Calculated mean nearest-neighbour distance and surface energy of films with (110) faces

We report calculated mean nearest-neighbour distance and surface energy for 12 films with (110) faces. Calculations used MACE-MPA-0 in MACE 0.3.16.

\begin{tabular}{lrrrr}
\hline
crystal & crystal structure & film & mean nearest-neighbour distance (Å) & surface energy (J/m²) \\
\hline
Al2CoRu(110) & Heusler & 8.3 Å & 2.5064 & 2.2 \\
AlGaAu(110) & P4mm & 12.9 Å & 2.6166 & 0.6 \\
Na2HgO2(110) & I4/mmm & 7.4 Å & 2.1522 & 0.2 \\
TiNb(110) & I4\_1/amd & 9.1 Å & 2.7129 & 1.7 \\
Mo(110) & bcc & 11.1 Å & 2.6969 & 2.8 \\
Al3Rh(110) & P4/mmm & 8.0 Å & 2.6094 & 1.3 \\
MnCoNi2(110) & F-43m & 5.9 Å & 2.3758 & 1.9 \\
InBi(110) & zinc blende & 7.1 Å & 2.9323 & 0.3 \\
TiCoCu2(110) & Pmmm & 4.3 Å & 2.4198 & 1.3 \\
TiZn(110) & CsCl type & 8.8 Å & 2.7617 & 1.6 \\
IrO2(110) & Pa-3 & 3.4 Å & 1.9160 & 1.5 \\
InCuSe2(110) & I-42d & 8.3 Å & 2.4455 & 0.4 \\
\hline
\end{tabular}

Surface energy varies independently of mean nearest-neighbour distance across the listed crystals, as far as the table shows.